The following table gives distance to the site's neighbours and change in volume per atom for 12 point defects in crystals that contain chromium. The values were obtained from PET-OMat-S calculations performed with UPET 0.3.1.

```
crystal   crystal structure                                                             defect  mean distance to neighbours (Å)  change in volume (%)
TiCrCo4               F-43m                                         Zr-doped, cell of 24 atoms                           2.8445                   2.1
LiCrPBr                P3m1                                         Te-doped, cell of 36 atoms                           2.7791                   0.5
CrRh3            Cu3Au type                                                           4.17% Pt                           2.7000                   0.4
NaCrSe2                R-3m                                                           14.3% Pt                           2.5534                   1.0
Cr2CuS4              spinel                                         Zn-doped, cell of 28 atoms                           2.3277                   1.7
CrMo3N4               P-6m2                                         Mn-doped, cell of 32 atoms                           2.1686                  -0.9
NbCrN                P4/nmm                                          W-doped, cell of 24 atoms                           2.1626                  -0.7
Cr23C6                Fm-3m                                         Mn-doped, cell of 29 atoms                           2.0684                  -0.3
LaCrO3                 R-3c                                         Sn-doped, cell of 40 atoms                           2.0660                   1.9
TaCrO4                 Cmmm  Sn-doped, −3% biaxial strain in the (001) plane, cell of 24 atoms                           2.0600                   0.6
Nb2Cr2CN               P4mm                                         Al-doped, cell of 24 atoms                           2.0490                   0.9
CrN                  I4/mmm                                          C-doped, cell of 32 atoms                           2.0304                   0.1
```

The largest distance to the site's neighbours in the table belongs to Zr-doped TiCrCo4 (2.8445 Å). The smallest belongs to C-doped CrN (2.0304 Å). Comparing distance to the site's neighbours with change in volume per atom across the table reveals no clear trend. Averaged over the 4 crystals that contain nitrogen, the distance to the site's neighbours is 2.1027 Å. For the remaining crystals the mean is 2.4249 Å.